# Overview of formation energy, elastic constant C11, mean nearest-neighbour distance and Young's modulus for crystals that contain silicon

Here we collect 6 crystals that contain silicon and their formation energy, elastic constant C11, mean nearest-neighbour distance and Young's modulus. Every value was calculated with PBE+D3(BJ), using CP2K 2026.2.

```
crystal            formation energy (eV/atom)  C11 (GPa)  mean nearest-neighbour distance (Å)  Young's modulus (GPa)
Ba3Si (P6_3/mcm)                      -0.0457         14                               3.2196                   10.1
BaSi2 (P6/mmm)                        -0.3289         73                               2.7223                   58.7
ZnSiN2 (R3m)                          -0.5887        323                               1.7804                  237.9
SiGe9 (I-4m2)                          0.0159        136                               2.4579                  118.1
BaAlSi (P-6m2)                        -0.3933        124                               2.8325                   97.9
Ba3Si2 (P4_32_12)                     -0.3591         53                               2.9988                   44.7
```

In terms of Young's modulus, Ba3Si sits at the low end with 10.1 GPa and ZnSiN2 at the high end with 237.9 GPa. If you sort the table by Young's modulus, you get the same order as sorting by elastic constant C11, all the way through.